This table collects 9 crystals that contain oxygen together with their isotopically pure lattice thermal conductivity at 300 K and refractive index. The values come from calculations with r2SCAN, run in the unnamed code.

| crystal | structure | lattice thermal conductivity at 300 K, single isotopes (W/(m K)) | long-wavelength refractive index |
|---|---|---|---|
| Ba2TaAlO6 | Fm-3m | 8.72 | 2.077 |
| HfO2 | Pca2_1 | 11.30 | 2.168 |
| KTaO3 | Cmmm | 6.92 | 2.095 |
| Lu2Si2O7 | C2/m | 9.98 | 1.761 |
| Ga2O3 | C2/m | 17.74 | 1.942 |
| TiO2 | Pbcn | 7.79 | 2.587 |
| HfSn3O8 | C222 | 18.34 | 1.938 |
| SiO2 | P3_221 | 7.07 | 1.543 |
| KTaO3 | R-3 | 4.48 | 1.831 |

The highest isotopically pure lattice thermal conductivity at 300 K belongs to HfSn3O8 (18.34 W/(m K)), and the lowest to KTaO3 (R-3) (4.48 W/(m K)). If you compare the isotopically pure lattice thermal conductivity at 300 K with the refractive index, no clear pattern shows up in this table. We can split the table into two groups: 3 crystals that contain tantalum, with a mean isotopically pure lattice thermal conductivity at 300 K of 6.71 W/(m K), and the rest, with a mean of 12.04 W/(m K).